This report covers 11 point defects in crystals that contain hafnium. Their maximum shift of a host atom and defect formation energy were obtained from SevenNet-0 calculations carried out in SevenNet 0.13.0 and are given in the following table.

```
crystal     crystal structure                                                               defect  max. shift of a host atom (Å)  defect formation energy (eV)
HfTaNbC3                 Imm2                                  Hf-on-Ta antisite, cell of 30 atoms                          0.034                          -0.7
Hf2SnC               P6_3/mmc                                          C vacancy, cell of 31 atoms                          0.037                           2.9
Zr2HfTiSi4                 Pm                                         Hf vacancy, cell of 31 atoms                          0.065                           3.0
HfTiCuSb3                Pmm2                                  Hf-on-Ti antisite, cell of 24 atoms                          0.117                           0.1
HfTiGa4                 I-4m2           Ga vacancy (next to 6 Ga, 4 Hf and 2 Ti), cell of 23 atoms                          0.154                           1.6
HfTiSi2O8               I-4m2                    Ti-on-Si antisite (site 2 of 2), cell of 36 atoms                          0.167                           0.5
Zr3HfNbN5                  Cm                           Zr vacancy (site 3 of 3), cell of 29 atoms                          0.174                           2.4
Sc4ZrHfO10               Amm2                  O vacancy (next to 2 Sc and 1 Zr), cell of 31 atoms                          0.205                           6.6
ZrHfO4                  P-4m2  Zr vacancy, +1% biaxial strain in the (001) plane, cell of 23 atoms                          0.357                          15.3
ZrHfCrN3                 P3m1                                     N interstitial, cell of 37 atoms                          0.747                           1.3
HfO2                     Pbca                                     O interstitial, cell of 25 atoms                          0.759                           1.3
```

The values of maximum shift of a host atom and defect formation energy do not appear to be related in any systematic way here. The values of maximum shift of a host atom are bounded by those of the O interstitial in HfO2 and the Hf-on-Ta antisite in HfTaNbC3, at 0.759 Å and 0.034 Å respectively.

Each defect is taken to be neutral, and its energy refers to exchange of atoms with the pure elements.